### Computed maximum atomic spin moment, density of states near the Fermi level and work function across films with (100) faces that contain cobalt

The maximum atomic spin moment, density of states near the Fermi level and work function of 6 films with (100) faces that contain cobalt follow, all computed in GPAW with PBE. These calculations use structures relaxed earlier with PBEsol.

| crystal | crystal structure | film | max. spin moment of an atom (μB) | DOS within 0.2 eV of the Fermi level (states/eV per atom) | work function (eV) |
|---|---|---|---|---|---|
| FeCo(100) | Cmmm | 9.7 Å | 2.853 | 1.1 | 3.407 |
| CoAu3Pd(100) | – | 8 Å, Co at the surface | 1.933 | 0.8 | 4.256 |
| FeCo3(100) | P2/m | 8.4 Å | 2.791 | 1.1 | 4.386 |
| HfCoNiSi2(100) | I-4m2 | 5.5 Å | 0.207 | 0.9 | 4.586 |
| Co3Ag(100) | Pmmn | 4.1 Å | 1.823 | 1.1 | 4.695 |
| CoIr2(100) | Immm | 4.0 Å | 1.722 | 1.6 | 4.724 |

A larger work function mostly comes with a smaller maximum atomic spin moment. Not every pair follows the rule. The work function of FeCo3(100) is larger than that of CoAu3Pd(100), 4.386 eV against 4.256 eV, yet its maximum atomic spin moment, 2.791 μB, is larger than that of CoAu3Pd(100), 1.933 μB. The maximum atomic spin moment is largest for FeCo(100), at 2.853 μB, and smallest for HfCoNiSi2(100), at 0.207 μB.